## The band gap and ionisation energy of films with (11-20) faces

Here are the band gap and ionisation energy I calculated for 11 films with (11-20) faces, using LDA as implemented in SIESTA. For the structures, I took the ones previously relaxed with PBEsol.

| crystal | crystal structure | film | band gap (eV) | ionisation energy (eV) |
|---|---|---|---|---|
| GaInSbN(11-20) | P3m1 | 7.8 Å | 0.2 | 4.6 |
| LiGaGe(11-20) | P6_3mc | 4.2 Å | 0.2 | 3.7 |
| Y2Ni2BiSb(11-20) | R3m | 4.5 Å | 0.5 | 3.4 |
| GeSn(11-20) | R-3m | 6.5 Å, H-capped | 0.9 | 4.8 |
| Ge(11-20) | P6_3/mmc | 12.0 Å, H-capped | 0.9 | 4.4 |
| In5As3P2(11-20) | R3m | 8.5 Å | 1.1 | 5.2 |
| ZnSiN2(11-20) | R3m | 4.6 Å | 1.1 | 5.7 |
| InAgSeS(11-20) | R3m | 7.7 Å | 1.1 | 5.6 |
| MgCd3Te4(11-20) | R3m | 11.5 Å | 1.6 | 5.5 |
| Zn4TeSe2S(11-20) | P3m1 | 4.0 Å | 3.2 | 6.2 |
| ZrZnO3(11-20) | R3c | 7.9 Å | 3.3 | 6.5 |

The ionisation energy ranges from 3.4 eV for Y2Ni2BiSb(11-20) up to 6.5 eV for ZrZnO3(11-20). The band gap follows the ionisation energy fairly well, in the sense that crystals whose ionisation energy is higher mostly have a larger band gap too. Not every pair fits, though. ZnSiN2(11-20) has an ionisation energy of 5.7 eV and MgCd3Te4(11-20) one of 5.5 eV, so ZnSiN2(11-20) is the one with the higher ionisation energy, and still its band gap of 1.1 eV is smaller than the 1.6 eV of MgCd3Te4(11-20). If you separate out the 3 crystals that contain zinc, their mean ionisation energy is 6.1 eV, against 4.7 eV for the remaining ones.